**Table of band gap on the k-point mesh, net spin moment per atom and formation energy: crystals of space group C2/m**

Values: band gap on the k-point mesh, net spin moment per atom and formation energy of 10 crystals of space group C2/m, obtained from PBE+U calculations run in VASP 6.6.1. A gap below 0.1 eV counts as zero.

| crystal | gap on the k-point mesh (eV) | net moment per atom (μB) | formation energy (eV/atom) |
|---|---|---|---|
| Ba2Mn3F10 | 3.86 | 0.0 | -3.45 |
| Rb2HfFe3F12 | 3.14 | 0.2 | -3.15 |
| Na2Ti3CrO9 | 1.18 | 0.1 | -2.91 |
| BaLu2Co2O7 | 0.00 | 0.3 | -2.73 |
| Rb2Nb4Fe2O13 | 1.45 | 0.4 | -2.68 |
| Ca2CoAs2O8 | 2.59 | 0.0 | -2.29 |
| Tl2CoAgF6 | 0.00 | 0.2 | -1.98 |
| Mn6FeO8 | 0.00 | 1.3 | -1.68 |
| KLiCoO2 | 1.98 | 0.0 | -1.63 |
| Gd3CoNi | 0.00 | 4.4 | -0.22 |

Broadly, band gap on the k-point mesh and net spin moment per atom run opposite, so a larger band gap on the k-point mesh usually means a smaller net spin moment per atom. The trend fails for Rb2Nb4Fe2O13 against Tl2CoAgF6. With the larger band gap on the k-point mesh (1.45 eV against 0.00 eV), Rb2Nb4Fe2O13 has the larger net spin moment per atom (0.4 μB against 0.2 μB).